**Density, density of states near the Fermi level and mean nearest-neighbour distance of crystals of two elements**

For 10 crystals of two elements, the table gives density, density of states near the Fermi level and mean nearest-neighbour distance. The values come from PBE calculations that I run in ABINIT 10.8.3.

| crystal | structure | density (g/cm³) | DOS within 0.2 eV of the Fermi level (states/eV per atom) | mean nearest-neighbour distance (Å) |
|---|---|---|---|---|
| OsO2 | rutile | 11.4 | 0.496 | 1.96 |
| MoB2 | P6/mmm | 7.4 | 0.503 | 1.97 |
| IrRu3 | Pmm2 | 14.7 | 0.856 | 2.67 |
| TaRu2 | cubic Laves | 13.6 | 1.240 | 2.69 |
| TaW5 | Cmmm | 18.5 | 0.413 | 2.75 |
| TaMo | Cmmm | 13.6 | 0.722 | 2.76 |
| BaSi2 | P6/mmm | 4.2 | 0.635 | 2.78 |
| LiAg2 | P-3m1 | 7.3 | 0.290 | 2.78 |
| LuAl5 | P6/mmm | 4.6 | 0.548 | 2.78 |
| AlSb | R-3m | 5.3 | 0.539 | 3.14 |

The density tells you little about the density of states near the Fermi level here. The two show no clear link in this table. The crystals that contain tantalum (3 of them) have a mean density of states near the Fermi level of 0.792 states/eV per atom, the others one of 0.552 states/eV per atom. The density of states near the Fermi level ranges from 0.290 states/eV per atom for LiAg2 up to 1.240 states/eV per atom for TaRu2.